What the table holds is the energy above the bulk, layer spacing and mean nearest-neighbour distance of 7 sheets that contain aluminium, and every value comes from a PET-OMat-S+D3(BJ) calculation run in UPET.

```
crystal         form  energy above the bulk (J/m²)  layer spacing (Å)  mean nearest-neighbour distance (Å)
ScAlCl6     2 layers                         0.193               5.87                                 2.36
AlCl3       3 layers                         0.195               5.87                                 2.33
AlAgCl4     4 layers                         0.227               5.67                                 2.39
AlTe        2 layers                         0.267               7.60                                 2.61
Al2TeSe     4 layers                         0.285               8.27                                 2.55
AlInS3      3 layers                         0.339               8.90                                 2.40
Li3AlGa2S6  2 layers                         0.362               5.04                                 2.32
```

Most of the time, the crystal with the larger layer spacing is also the one with the larger mean nearest-neighbour distance. Take AlInS3 and AlTe, though. The layer spacing of AlInS3 is larger, 8.90 Å to 7.60 Å, but its mean nearest-neighbour distance, at 2.40 Å, is smaller than the 2.61 Å of AlTe. Nothing in the table has a mean nearest-neighbour distance above that of AlTe, 2.61 Å, or below that of Li3AlGa2S6, 2.32 Å.